The table lists the minimum direct gaps of 8 crystals of space group I4/mmm, calculated with rSCAN in Quantum ESPRESSO. We take the crystal structures from an earlier relaxation with r2SCAN. The formula alone fixes the mean atomic mass, so it is not a calculated result.

```
crystal,mean atomic mass (u),minimum direct gap (eV)
CsAuBr3,113.92,0.7
CsAuI3,142.12,0.8
SrS2,50.58,2.0
BaO2,56.44,2.7
K2PdH4,26.95,3.0
ScAg3Cl4F2,54.84,3.2
SrO2,39.87,3.5
Na3ScCl4F2,29.37,5.1
```

A higher mean atomic mass tends to go with a smaller minimum direct gap. SrO2 and K2PdH4 go against this tendency: SrO2 has the higher mean atomic mass (39.87 u against 26.95 u), yet its minimum direct gap is larger (3.5 eV against 3.0 eV). Of all entries, Na3ScCl4F2 reaches the largest minimum direct gap (5.1 eV), while CsAuBr3 stays at the smallest (0.7 eV).